The following table holds calculated values. It gives the minimum direct gaps for 6 crystals of space group P4mm that contain oxygen. The calculations used LDA in Quantum ESPRESSO 7.5. The crystal structures had been relaxed beforehand with a different method, PBE+D3(BJ). The mean atomic mass is not a result of the calculations. It follows from the formula of each crystal.

```
crystal	minimum direct gap (eV)	mean atomic mass (u)
ZrPbI2O2	1.954	97
MgTiO3	3.122	24
BaZrI2O2	1.758	86
SrZrI2O2	2.030	77
CdPb3O4	1.526	100
CaZrI2O2	2.166	70
```

In most cases, the crystal with the larger minimum direct gap has the lower mean atomic mass. Compare ZrPbI2O2 with BaZrI2O2. The minimum direct gap is larger for ZrPbI2O2 (1.954 eV against 1.758 eV). The mean atomic mass is higher for ZrPbI2O2 (97 u against 86 u). This runs against the tendency. No crystal in the table has a minimum direct gap above that of MgTiO3, which is 3.122 eV. None has a minimum direct gap below that of CdPb3O4, which is 1.526 eV.